The table lists 20 films that contain aluminium. For each crystal it gives the ionisation energy and minimum direct gap. All values were calculated with LDA in SIESTA 5.4.2. Before these calculations, the structures had been relaxed with PBEsol.

| crystal | crystal structure | film | ionisation energy (eV) | minimum direct gap (eV) |
|---|---|---|---|---|
| AlGaO3(11-20) | R3c | 4.9 Å | 7.09 | 1.99 |
| Sc2AlInN4(11-20) | R-3m | 4.7 Å | 3.93 | 0.51 |
| Al2AsP(11-20) | R3m | 7.9 Å | 5.57 | 1.51 |
| AlGaSbP(11-20) | P3m1 | 4.1 Å | 5.49 | 1.67 |
| AlInTeC(11-20) | R3m | 3.9 Å | 5.13 | 1.51 |
| AlGa4As3P2(100) | I-4m2 | 3.9 Å | 5.53 | 1.66 |
| AlNO4(100) | P2_1 | 11.6 Å | 6.94 | 1.67 |
| AlGaInN3(010) | Cm | 14.7 Å | 5.51 | 1.37 |
| AlGa2N3(11-20) | P3m1 | 7.9 Å | 5.84 | 1.84 |
| Al2GaAs2P(11-20) | P3m1 | 5.9 Å | 5.46 | 0.41 |
| Al4GaSb5(11-20) | R3m | 8.7 Å | 4.85 | 1.15 |
| AlGaHgO4(11-20) | R3m | 4.7 Å | 6.91 | 1.79 |
| NbAlO4(010) | Pnc2 | 6.9 Å | 7.73 | 2.72 |
| Al5As4P(100) | I-4m2 | 6.0 Å | 5.44 | 0.47 |
| Al2O3(001) | C2/m | 16.4 Å | 6.97 | 2.84 |
| AlGaInSb3(11-20) | P3m1 | 8.9 Å | 4.75 | 1.10 |
| YAlO3(11-20) | R-3c | 10.5 Å | 6.82 | 4.08 |
| GaAlP2(11-20) | P3m1 | 11.5 Å | 5.56 | 1.67 |
| AlGaAsN(11-20) | P3m1 | 7.0 Å | 5.01 | 0.96 |
| InAlN2(11-20) | R3m | 6.6 Å | 5.53 | 1.30 |

The minimum direct gap ranges from 0.41 eV to 4.08 eV. The low end is Al2GaAs2P(11-20). The high end is YAlO3(11-20). The ionisation energy mostly grows with the minimum direct gap. A few crystals may break this pattern. Al4GaSb5(11-20) and Al2GaAs2P(11-20) go against this tendency. Al4GaSb5(11-20) has the larger minimum direct gap, 1.15 eV against 0.41 eV. Yet its ionisation energy is lower, 4.85 eV against 5.46 eV. Among the crystals here, 6 contain oxygen. For these, the minimum direct gap averages 2.52 eV. For all others it averages 1.22 eV.